# Computed Young's modulus, formation energy and band gap for crystals of space group R-3m

The values in the table below are the Young's modulus, formation energy and band gap of 8 crystals of space group R-3m, calculated with rev-vdW-DF2 using CP2K 2026.2.

| crystal | Young's modulus (GPa) | formation energy (eV/atom) | band gap (eV) |
|---|---|---|---|
| CaHfAs2 | 124 | -1.1973 | 0.0 |
| Ga2Te2Se | 33 | -0.2912 | 0.0 |
| Hf3TiTe8 | 37 | -0.8229 | 0.0 |
| CsSr4 | 13 | 0.0615 | 0.0 |
| Sc2Te2Se | 51 | -1.4715 | 0.2 |
| YAlN2 | 228 | -1.4893 | 0.7 |
| Bi2TeS2 | 56 | -0.3480 | 0.9 |
| ScGaN2 | 252 | -1.1500 | 1.5 |

The Young's modulus and the band gap broadly go together here, so that a higher Young's modulus usually comes with a larger band gap. An example that does not follow the pattern is CaHfAs2, whose Young's modulus of 124 GPa exceeds the 51 GPa of Sc2Te2Se, while the band gap of CaHfAs2 (0.0 eV) is smaller than that of Sc2Te2Se (0.2 eV).